**Net spin moment per atom, elastic constant C44, elastic constant C11 and shear modulus of crystals of three elements**

This entry collects the net spin moment per atom, elastic constant C44, elastic constant C11 and shear modulus of 7 crystals of three elements. All values come from PBEsol calculations run in the unnamed code.

```
crystal  structure  net moment per atom (μB)  C44 (GPa)  C11 (GPa)  shear modulus (GPa)
La2CoO4     I4/mmm                     0.222         67      270.7                   67
MgV2O4      spinel                     0.541         71      213.2                   50
FeCo2Pb    Heusler                     1.393         54      184.6                   34
ZrVGe2      P4/mmm                     0.122         17      161.9                   34
V6AlSn        Pm-3                     0.155         15      232.8                   24
TmInAg2    Heusler                     0.347         34       89.3                   20
VCdO3         P4mm                     0.110          4      167.1                   17
```

- The net spin moment per atom ranges from 0.110 μB for VCdO3 to 1.393 μB for FeCo2Pb.
- Sorting the table by elastic constant C44 shows the net spin moment per atom changing in the same direction in most cases, if not in all.
- Among the crystals that break the pattern are La2CoO4 and FeCo2Pb, where a higher elastic constant C44 for La2CoO4 (67 GPa against 54 GPa) goes with a smaller net spin moment per atom (0.222 μB against 1.393 μB).